Crystals that contain lithium, Young's modulus and band gap

Calculated Young's modulus and band gap for 11 crystals that contain lithium (PBEsol, VASP).

| crystal | Young's modulus (GPa) | band gap (eV) |
|---|---|---|
| LiCl (wurtzite) | 21.2 | 5.85 |
| Li5AgI6 (P31m) | 13.2 | 3.44 |
| K3LiI4 (Pm-3m) | 17.5 | 3.41 |
| Li2S (P6_3/mmc) | 62.1 | 2.93 |
| LiSiBS4 (I-4) | 63.9 | 2.91 |
| BaLiH3 (cubic perovskite) | 96.4 | 2.18 |
| Li4Al3GaC4 (P-43m) | 302.1 | 0.96 |
| NaLi5Bi2 (P3m1) | 44.0 | 0.50 |
| LiGa2Ni (Heusler) | 137.4 | 0.00 |
| LiMgAuSn (F-43m) | 53.6 | 0.00 |
| LiAlSi (half-Heusler) | 128.2 | 0.00 |

Of all entries, Li4Al3GaC4 shows the highest Young's modulus (302.1 GPa) and Li5AgI6 the lowest (13.2 GPa). Where the Young's modulus is higher, the band gap tends to be smaller. LiSiBS4 goes against this: its Young's modulus is higher than that of NaLi5Bi2 (63.9 GPa against 44.0 GPa), yet its band gap of 2.91 eV is larger than the 0.50 eV of NaLi5Bi2.